Data set: silver-doped crystals and their change in volume per atom and distance to the site's neighbours

This exercise uses calculated data for 9 silver-doped crystals. The table gives change in volume per atom and distance to the site's neighbours, obtained with PET-OMat-S in UPET.

```
crystal   crystal structure                                                             defect  change in volume (%)  mean distance to neighbours (Å)
ZnCdO2                  R3m                                         Ag-doped, cell of 28 atoms                 -0.65                             2.25
MgZnO2               Pmn2_1  Ag-doped, +1% biaxial strain in the (001) plane, cell of 32 atoms                  1.45                             2.26
TaC               rock salt                                         Ag-doped, cell of 54 atoms                  0.74                             2.34
NaLi7O4               P-43m                                         Ag-doped, cell of 48 atoms                  1.35                             2.37
LaAu2Si2             I4/mmm                                         Ag-doped, cell of 25 atoms                  0.00                             2.63
BaSi2                  Pnma                                         Ag-doped, cell of 24 atoms                 -0.03                             2.66
Li2AuGe               F-43m                                         Ag-doped, cell of 32 atoms                  0.18                             2.72
Ti3Au                 Pm-3n                                         Ag-doped, cell of 32 atoms                  0.24                             2.87
Cs2MnTe2               C2/c                                         Ag-doped, cell of 30 atoms                  0.03                             2.91
```

The change in volume per atom ranges from -0.65 % for Ag-doped ZnCdO2 to 1.45 % for Ag-doped MgZnO2. So Ag-doped MgZnO2 has the largest value, and Ag-doped ZnCdO2 has the smallest. Plotting the change in volume per atom against the distance to the site's neighbours would give a scattered picture. In this table the two show no clear connection. For Ag-doped ZnCdO2 and Ag-doped MgZnO2, the distance to the site's neighbours is almost the same, at 2.25 Å and 2.26 Å. The change in volume per atom is clearly different. It is -0.65 % for Ag-doped ZnCdO2 and 1.45 % for Ag-doped MgZnO2.